### Table of mean nearest-neighbour distance, effective electron mass and density, crystals that contain sulfur

Calculations with PBE in SIESTA gave mean nearest-neighbour distance, effective electron mass and density for 11 crystals that contain sulfur. The results are listed below. PBE usually gives volumes slightly larger than measured. Densities are therefore slightly too low.

```
crystal            mean nearest-neighbour distance (Å)  electron mass (mₑ)  density (g/cm³)
Na2Be3S4 (P-6m2)                                 2.226                0.58              1.8
ZnGa2S4 (I-4)                                    2.341                0.22              3.6
AlGaIn2S6 (R3)                                   2.456                0.08              4.2
Zn5SeS4 (Imm2)                                   2.380                0.15              4.2
BaS (rock salt)                                  3.221                0.41              4.2
Ba4SeS3 (Pm-3m)                                  3.257                0.39              4.4
Zn3Cd2SeS4 (Cm)                                  2.426                0.13              4.5
Cd7Se2S5 (R3m)                                   2.598                0.10              4.8
Mg2Pb4SeS5 (P3m1)                                2.686                0.55              4.8
InTlS2 (R-3m)                                    2.834                0.25              6.3
TlBiS2 (R-3m)                                    2.975                0.17              7.0
```

The effective electron mass is largest for Na2Be3S4 (0.58 mₑ) and smallest for AlGaIn2S6 (0.08 mₑ). No clear link between the effective electron mass and the density appears here.